# Crystals of four elements compared by formation energy, maximum atomic spin moment and volume per atom

Below are formation energy, maximum atomic spin moment and volume per atom of 10 crystals of four elements. None of the values is measured. They were computed in VASP with PBE+U. The formula determines the mean atomic mass. No calculation was involved.

| crystal | structure | formation energy (eV/atom) | mean atomic mass (u) | max. spin moment of an atom (μB) | volume per atom (Å³) |
|---|---|---|---|---|---|
| LiVCuO4 | Imma | -1.96 | 26.5 | 0.6 | 10.75 |
| HfVPb2O6 | P4mm | -2.55 | 74.0 | 1.0 | 13.91 |
| LiScNi2O4 | P4/nmm | -1.91 | 29.2 | 1.7 | 10.84 |
| CrSnO2F2 | C2/c | -2.35 | 40.1 | 2.9 | 14.39 |
| Na2Li4MnO5 | I4mm | -1.80 | 17.4 | 3.1 | 10.95 |
| Sr5Cr4FeO14 | P-3m1 | -2.56 | 38.6 | 4.2 | 13.65 |
| Li4V3FeO8 | C2/m | -2.37 | 22.8 | 4.2 | 9.41 |
| LiAl10FeO17 | R3m | -3.19 | 20.8 | 4.3 | 11.26 |
| NaMnTlO3 | Fddd | -1.58 | 55.1 | 4.6 | 12.94 |
| GdFe6Ag2Sn4 | P6/mmm | 0.00 | 91.0 | 7.0 | 17.15 |

Sorting by mean atomic mass roughly sorts by volume per atom too. The crystals with a higher mean atomic mass mostly show a larger volume per atom. LiVCuO4 and Na2Li4MnO5 form an exception. LiVCuO4 has a higher mean atomic mass (26.5 u against 17.4 u). Its volume per atom is smaller all the same (10.75 Å³ against 10.95 Å³). At the top of the volume per atom range is GdFe6Ag2Sn4, with 17.15 Å³. At the bottom is Li4V3FeO8, with 9.41 Å³.